Crystals that contain strontium and their calculated mean nearest-neighbour distance, maximum zone-centre phonon frequency without LO shift and Young's modulus

The table below lists the mean nearest-neighbour distance, maximum zone-centre phonon frequency without LO shift and Young's modulus of 19 crystals that contain strontium, which we calculate with PET-MAD-S 1.6 in UPET. Unlike the other values, the mean atomic mass follows from the formula and requires no calculation. The calculations do not establish that all of these crystals can be made. Several of them exist only in theory.

```
crystal,mean nearest-neighbour distance (Å),"max. phonon at Γ, no LO shift (cm⁻¹)",mean atomic mass (u),Young's modulus (GPa)
BaSrBi (Imm2),3.5114,113,145,42.5
BaSrMg2 (Cm),3.4170,192,68,22.5
SrLaCd4 (F-43m),3.2029,155,113,78.5
Sr2AsBr (R-3m),3.1401,162,83,48.7
SrZrSb2 (R-3m),3.0485,184,106,77.1
BaSrHgAs2 (P3m1),3.0290,148,115,48.3
SrPd2 (cubic Laves),2.9377,216,100,79.2
Sr2LiPt (R3m),2.8868,397,94,30.5
SrLa2P2Cl2 (Cc),2.8845,297,71,54.4
SrAgBiSe3 (P2_1/m),2.8632,159,107,50.5
Sr2BiH (P4/mmm),2.8453,708,96,59.1
SrHfCl2 (P-3m1),2.8197,190,84,83.5
NaSr2CBr (P4mm),2.7312,337,58,34.0
Sr2AsH (P4/mmm),2.7088,822,63,68.0
SrLuAl4Ge4 (P2/m),2.6222,336,66,94.5
SrCa3Zn2P4 (Amm2),2.4714,428,46,44.0
SrCdF4 (P4/mmm),2.3860,380,46,71.2
SrAlS2F (P4/mmm),2.3395,382,40,152.2
Sr4AlSbO8 (C2/m),2.1019,797,45,190.3
```

In most cases, a crystal with a larger mean nearest-neighbour distance has a lower maximum zone-centre phonon frequency without LO shift. The tendency does not hold for BaSrMg2 and BaSrHgAs2. With 3.4170 Å against 3.0290 Å, BaSrMg2 has the larger mean nearest-neighbour distance, yet its maximum zone-centre phonon frequency without LO shift is higher: 192 cm⁻¹ against 148 cm⁻¹. The same happens for Sr2LiPt and SrHfCl2. Here Sr2LiPt has the larger mean nearest-neighbour distance of the two, 2.8868 Å against 2.8197 Å for SrHfCl2, and yet its maximum zone-centre phonon frequency without LO shift is higher, at 397 cm⁻¹ compared with 190 cm⁻¹. SrAgBiSe3 and Sr2BiH have nearly the same mean nearest-neighbour distance, 2.8632 Å and 2.8453 Å, but their maximum zone-centre phonon frequency without LO shift differs clearly: 159 cm⁻¹ against 708 cm⁻¹.